A look at elastic constant C12 and minimum optical phonon frequency in crystals of space group R-3m

Here are 11 crystals of space group R-3m, each with its elastic constant C12 and minimum optical phonon frequency. The numbers come from calculations with PET-OMat-S, run in UPET.

\begin{tabular}{lrr}
\hline
crystal & C12 (GPa) & min. optical phonon at Γ (cm⁻¹) \\
\hline
Ge2Pb3Te5 & 21.99 & -52.32 \\
CoCu5 & 97.86 & 20.54 \\
Pb5SeS4 & 25.47 & 27.49 \\
Li4InAgSn2 & 25.31 & 51.83 \\
Al5Ni2 & 90.46 & 59.72 \\
MnNiTe2 & 29.42 & 72.46 \\
Co2Ni2Pd & 126.11 & 74.94 \\
CoRu4 & 159.05 & 87.51 \\
Y2ScInN4 & 98.29 & 89.78 \\
Fe2Ni2AsP & 141.20 & 140.05 \\
ZrAlC2 & 105.38 & 173.45 \\
\hline
\end{tabular}

- At the top of the minimum optical phonon frequency scale sits ZrAlC2, with 173.45 cm⁻¹. At the bottom sits Ge2Pb3Te5, with −52.32 cm⁻¹.
- Look down the table, and a pattern appears. A higher elastic constant C12 generally goes with a higher minimum optical phonon frequency.
- CoRu4 and ZrAlC2 go against this tendency. CoRu4 has the higher elastic constant C12, 159.05 GPa against 105.38 GPa. Yet its minimum optical phonon frequency is lower, 87.51 cm⁻¹ against 173.45 cm⁻¹.

The phonon frequencies are listed below. Where a value is negative, the frequency is in fact imaginary. That is a sign that this arrangement of atoms is not stable.